# Band gaps of crystals that contain cadmium

We calculate the band gaps of 9 crystals that contain cadmium. We use PBE and run the calculations in GPAW 26.7.0. The table below shows the results. We take the structures as relaxed with PBEsol. The formula fixes the mean atomic mass. The calculations do not produce it.

\begin{tabular}{lrrr}
\hline
crystal & structure & band gap (eV) & mean atomic mass (u) \\
\hline
BaSrCdAs2 & P3m1 & 0.000 & 97.4 \\
Zn2CdTe3 & I-4m2 & 1.056 & 104.3 \\
CdSnO2 & P4/mmm & 0.000 & 65.8 \\
Zn2Cd2Te2SeS & P3m1 & 0.714 & 90.2 \\
MnCdO3 & I4/mcm & 0.384 & 43.1 \\
ZnCdTe2 & P3m1 & 0.799 & 108.2 \\
CdPb4S5 & P-6m2 & 0.192 & 110.2 \\
AlCd2Cu & Pm & 0.000 & 78.8 \\
CdHg2Se3 & P3m1 & 0.000 & 125.1 \\
\hline
\end{tabular}

The band gap neither rises nor falls in any clear way with the mean atomic mass here. The 3 crystals that contain tellurium have a mean band gap of 0.856 eV. The others have a mean of 0.096 eV. The mean atomic mass of ZnCdTe2 is 108.2 u. The mean atomic mass of CdPb4S5 is 110.2 u, nearly the same. Yet the band gap is 0.799 eV for ZnCdTe2 and 0.192 eV for CdPb4S5.